Birefringence and mean nearest-neighbour distance across crystals of space group P6_3mc

Calculations with PBE in Quantum ESPRESSO supplied the birefringence and mean nearest-neighbour distance for the 8 crystals of space group P6_3mc listed here. The mean atomic mass is included for reference. It depends only on the formula and not on any calculation.

| crystal | birefringence, extraordinary less ordinary index | mean nearest-neighbour distance (Å) | mean atomic mass (u) |
|---|---|---|---|
| H4NF | 0.0011 | 1.16 | 6 |
| AsH4F | 0.0848 | 1.35 | 16 |
| PH4F | −0.0007 | 1.50 | 9 |
| CdHClO | −0.1202 | 1.76 | 41 |
| CaHClO | −0.0231 | 1.76 | 23 |
| SiC | 0.0550 | 1.89 | 20 |
| GeSiC2 | 0.0732 | 1.92 | 31 |
| ZnS | 0.0106 | 2.36 | 49 |

No consistent connection between birefringence and mean nearest-neighbour distance can be read from these values.